### Substitution energy, maximum gap near the Fermi level and change in volume per atom in a set of point defects in crystals that contain lithium

To get a feel for how such data can be read, we start from a table of 6 point defects in crystals that contain lithium. Their substitution energy, maximum gap near the Fermi level and change in volume per atom were calculated with r2SCAN+D3(BJ)-ATM in the unnamed code.

```
crystal     crystal structure                      defect  substitution energy (eV)  max. gap near the Fermi level (eV)  change in volume (%)
LiCl                rock salt  Zn-doped, cell of 54 atoms                     4.216                                4.05                   1.8
LiNbO2               P6_3/mmc   P-doped, cell of 32 atoms                     6.455                                1.47                   5.5
LiNb3O8                  Cmcm  Zn-doped, cell of 48 atoms                     2.485                                3.05                   0.2
Li2CdGeSe4              I-42m  Zn-doped, cell of 40 atoms                    -0.011                                1.90                  -1.2
LiTaO3                    R3c  Se-doped, cell of 40 atoms                     5.862                                2.31                   4.9
LiZrAlPd                F-43m  Mg-doped, cell of 32 atoms                     0.991                                0.55                   1.3
```

Of all the crystals listed, P-doped LiNbO2 has the highest substitution energy (6.455 eV) and Zn-doped Li2CdGeSe4 the lowest (-0.011 eV). As a rule of thumb for this table, a higher substitution energy mostly comes with a larger change in volume per atom, even if not every pair of crystals follows it. The comparison of Zn-doped LiNb3O8 with Mg-doped LiZrAlPd goes against the trend. Although Zn-doped LiNb3O8 has the higher substitution energy of the two, 2.485 eV rather than 0.991 eV, its change in volume per atom is smaller: 0.2 % against 1.3 %. Averaged over the 3 crystals that contain oxygen, the substitution energy is 4.934 eV. For all the other crystals, the average is 1.732 eV. We treat every defect as neutral, and the energies assume that atoms are exchanged with the pure elements.